## Maximum atomic spin moment and maximum gap near the Fermi level of point defects in crystals that contain silicon

This section treats 9 point defects in crystals that contain silicon. The table gives their maximum atomic spin moment and maximum gap near the Fermi level, each computed with PBE+D3(BJ) in SIESTA 5.4.2. Before these calculations, we relax the crystal structures with PBE.

| crystal | crystal structure | defect | max. spin moment of an atom (μB) | max. gap near the Fermi level (eV) |
|---|---|---|---|---|
| Mg2SiGeO6 | R3 | In-doped, cell of 40 atoms | 0.09 | 3.6 |
| SiO2 | P3_221 | Ga-doped, cell of 27 atoms | 0.19 | 5.1 |
| Ca2SiCO6 | R32 | 25% Na | 0.21 | 3.7 |
| SnSiO4 | P-42_1m | Sn vacancy, cell of 23 atoms | 0.51 | 1.5 |
| Si5GeN8 | Pm | C-doped, cell of 28 atoms | 0.55 | 2.1 |
| Si3N4 | I-43d | C-doped, cell of 28 atoms | 0.63 | 2.3 |
| Si2GeN4 | P2_1/m | C-doped, cell of 28 atoms | 0.73 | 2.5 |
| Si2Ge3SnN8 | Pm | Ge vacancy (site 3 of 3), cell of 27 atoms | 0.83 | 1.1 |
| Si4GeSnN8 | Pm | Si vacancy (site 1 of 4), cell of 27 atoms | 0.85 | 1.4 |

The table shows a general tendency for the maximum atomic spin moment to drop as the maximum gap near the Fermi level grows. One exception concerns C-doped Si2GeN4 and the Sn vacancy in SnSiO4: C-doped Si2GeN4 has the larger maximum gap near the Fermi level, 2.5 eV compared with 1.5 eV, but its maximum atomic spin moment, 0.73 μB, is larger than the 0.51 μB of the Sn vacancy in SnSiO4.